# Results for crystals of three elements: band gaps

Using HSE06@PBE in GPAW, we computed the band gaps of 16 crystals of three elements. The table summarizes these results. We used structures relaxed previously with PBE. The calculations do not produce the mean atomic mass. We obtain it from the formula of each crystal.

<table>
<tr><th>crystal</th><th>structure</th><th>mean atomic mass (u)</th><th>band gap (eV)</th></tr>
<tr><td>LiBiSe2</td><td>P4mm</td><td>93</td><td>0.5</td></tr>
<tr><td>Pb4TeSe3</td><td>Pm-3m</td><td>149</td><td>0.6</td></tr>
<tr><td>Cd4TeSe3</td><td>Pmm2</td><td>102</td><td>1.0</td></tr>
<tr><td>SiTeO4</td><td>Cmmm</td><td>37</td><td>1.2</td></tr>
<tr><td>Al3Ga2Sb5</td><td>Cm</td><td>83</td><td>1.2</td></tr>
<tr><td>ZrHfSe4</td><td>P4/nbm</td><td>98</td><td>1.3</td></tr>
<tr><td>ZnHgS2</td><td>R3m</td><td>83</td><td>1.3</td></tr>
<tr><td>Al4GaSb5</td><td>I-4</td><td>79</td><td>1.5</td></tr>
<tr><td>Sr4As2O</td><td>I4/mmm</td><td>74</td><td>2.0</td></tr>
<tr><td>W3MoO12</td><td>P4</td><td>52</td><td>2.1</td></tr>
<tr><td>BiSI</td><td>Pnma</td><td>123</td><td>2.6</td></tr>
<tr><td>Al2BN3</td><td>Immm</td><td>18</td><td>3.6</td></tr>
<tr><td>NaLiS</td><td>half-Heusler</td><td>21</td><td>4.0</td></tr>
<tr><td>ZrSiO4</td><td>P-42_1m</td><td>31</td><td>4.8</td></tr>
<tr><td>ZrHfO4</td><td>P2/c</td><td>56</td><td>6.0</td></tr>
<tr><td>KGaF4</td><td>I-4m2</td><td>31</td><td>7.5</td></tr>
</table>

A larger band gap usually goes with a lower mean atomic mass in this set. The trend does not hold for BiSI and SiTeO4. BiSI has a band gap of 2.6 eV, which is larger than the 1.2 eV of SiTeO4. Its mean atomic mass of 123 u is still higher than the 37 u of SiTeO4.

KGaF4 has the largest band gap in the table, at 7.5 eV. LiBiSe2 has the smallest, at 0.5 eV. We separate the 4 crystals that contain selenium from the rest. Their mean band gap is 0.8 eV, against 3.1 eV for the others.